## Computed mean nearest-neighbour distance and minimum direct gap for crystals that contain caesium

This table holds calculated mean nearest-neighbour distance and minimum direct gap for 12 crystals that contain caesium, obtained with PBEsol in GPAW 26.7.0. The mean atomic mass came from the formula, not from the calculations.

```
crystal    structure  mean nearest-neighbour distance (Å)  minimum direct gap (eV)  mean atomic mass (u)
Cs2CaF4       I4/mmm                                2.434                     6.35                 54.56
CsF        CsCl type                                3.111                     6.03                 75.95
Cs2RbInF6      Fm-3m                                2.389                     5.67                 58.01
Cs2CaCl4      I4/mmm                                2.878                     5.24                 63.96
Cs2BrCl         R-3m                                3.494                     4.52                 95.29
CsCdBr3     P6_3/mmc                                2.973                     2.85                 97.01
Cs2PtF6        P-3m1                                2.208                     2.73                 63.88
Cs2NaScI6      Fm-3m                                3.142                     2.22                109.52
Cs2PtBr6       Fm-3m                                2.765                     1.25                104.48
Cs2Pd3Se4       Fddd                                2.740                     1.17                100.11
Cs3Sb          Fm-3m                                3.912                     1.11                130.12
CsSi        I4_1/acd                                3.063                     1.09                 80.50
```

A larger minimum direct gap tended to go with a lower mean atomic mass. This did not hold for Cs2NaScI6 and CsSi. Cs2NaScI6 had a larger minimum direct gap (2.22 eV, against 1.09 eV for CsSi), and yet its mean atomic mass was higher: 109.52 u against 80.50 u. Cs2CaF4 had the largest minimum direct gap, 6.35 eV, and CsSi the smallest, 1.09 eV.